### Calculated maximum atomic spin moment and maximum gap near the Fermi level for point defects in crystals that contain bromine

This table holds calculated maximum atomic spin moment and maximum gap near the Fermi level for 6 point defects in crystals that contain bromine. The method was r2SCAN+D3(BJ), and the unnamed program. The structures used were those relaxed previously with PBE+D3(BJ), a separate method.

```json
[
  {"crystal": "Nb2Br5Cl3", "crystal structure": "Cm", "defect": "Cl vacancy (site 2 of 3), cell of 29 atoms", "max. spin moment of an atom (μB)": 0.15, "max. gap near the Fermi level (eV)": 0.85},
  {"crystal": "Ta2Br5Cl3", "crystal structure": "Cm", "defect": "Br vacancy (site 2 of 3), cell of 29 atoms", "max. spin moment of an atom (μB)": 0.27, "max. gap near the Fermi level (eV)": 0.88},
  {"crystal": "Cd2BrCl3", "crystal structure": "P3m1", "defect": "S-doped, cell of 24 atoms", "max. spin moment of an atom (μB)": 0.55, "max. gap near the Fermi level (eV)": 2.80},
  {"crystal": "NaLiNb2Br12", "crystal structure": "Pc", "defect": "S-doped, cell of 32 atoms", "max. spin moment of an atom (μB)": 0.34, "max. gap near the Fermi level (eV)": 1.12},
  {"crystal": "ZrHfBr8", "crystal structure": "P2", "defect": "Te-doped, cell of 40 atoms", "max. spin moment of an atom (μB)": 0.42, "max. gap near the Fermi level (eV)": 1.12},
  {"crystal": "VBrCl", "crystal structure": "Cm", "defect": "Se-doped, cell of 36 atoms", "max. spin moment of an atom (μB)": 2.43, "max. gap near the Fermi level (eV)": 1.66}
]
```

A larger maximum gap near the Fermi level mostly goes together with a larger maximum atomic spin moment in this table. Against the tendency, S-doped Cd2BrCl3 shows a larger maximum gap near the Fermi level than Se-doped VBrCl (2.80 eV against 1.66 eV) together with a smaller maximum atomic spin moment (0.55 μB against 2.43 μB). The largest maximum atomic spin moment in the table is that of Se-doped VBrCl, at 2.43 μB, and the smallest is that of the Cl vacancy in Nb2Br5Cl3, at 0.15 μB.